Below, 7 aluminium-doped crystals that contain germanium with their distance to the site's neighbours and substitution energy, each value calculated at the PBE level in CP2K.

| crystal | crystal structure | defect | mean distance to neighbours (Å) | substitution energy (eV) |
|---|---|---|---|---|
| Si5Ge | P3m1 | Al-doped, cell of 36 atoms | 2.43 | 0.7 |
| SiGe3 | P6_3mc | Al-doped, −1.6% biaxial strain in the (0001) plane, cell of 32 atoms | 2.42 | 0.3 |
| Si7Ge | R3 | Al-doped, −1.5% biaxial strain in the (0001) plane, cell of 32 atoms | 2.46 | 0.2 |
| Ge | P6_3/mmc | Al-doped, cell of 36 atoms | 2.49 | 0.2 |
| GeSn | zinc blende | Al-doped, cell of 32 atoms | 2.53 | 0.0 |
| SiGe2Sn | P3m1 | Al-doped, cell of 36 atoms | 2.55 | -0.3 |
| SiGe4C5 | Cm | Al-doped, cell of 30 atoms | 2.01 | -0.4 |

Of all entries, Al-doped SiGe2Sn has the largest distance to the site's neighbours, at 2.55 Å. Al-doped SiGe4C5 has the smallest, at 2.01 Å. I see no consistent connection between substitution energy and distance to the site's neighbours in these data. The defects are neutral, and their energies are for atoms exchanged with the pure elements.